# Crystals that contain tin: minimum optical phonon frequency, band gap and maximum zone-centre phonon frequency without LO shift

These 10 crystals that contain tin are listed with their minimum optical phonon frequency, band gap and maximum zone-centre phonon frequency without LO shift, which we calculated with PBE in VASP. The mean atomic mass column comes from the formula alone, not from the calculations.

```
crystal      structure  min. optical phonon at Γ (cm⁻¹)  band gap (eV)  max. phonon at Γ, no LO shift (cm⁻¹)  mean atomic mass (u)
Mg4SnN4          P-43m                              184           0.51                                592.47                    30
TiSnO4            Cmmm                             −140           1.61                                734.99                    38
SnClF           P4/nmm                              −73           2.49                                274.69                    58
TiNiSn    half-Heusler                              215           0.43                                241.81                    75
Li2SnPb        Heusler                              −25           0.00                                253.38                    85
Sn4Se3S          Pm-3m                              −89           0.00                                 89.57                    93
ZnSnTeSe          P3m1                               26           0.42                                177.80                    98
AgSn3       Cu3Au type                               27           0.00                                100.88                   116
PtSn2         fluorite                              121           0.00                                133.63                   144
SnPbTe2           Pmm2                              −26           0.22                                 76.39                   145
```

Crystals with a higher maximum zone-centre phonon frequency without LO shift tend to have a larger band gap as well, though not in every case. The trend fails for Li2SnPb and SnPbTe2. Li2SnPb leads in maximum zone-centre phonon frequency without LO shift, 253.38 cm⁻¹ to 76.39 cm⁻¹, and yet its band gap of 0.00 eV is smaller than the 0.22 eV of SnPbTe2.

PBE tends to give band gaps that are smaller than measured. When a phonon frequency in the table is negative, read it as imaginary. The structure with that frequency is not stable in this form.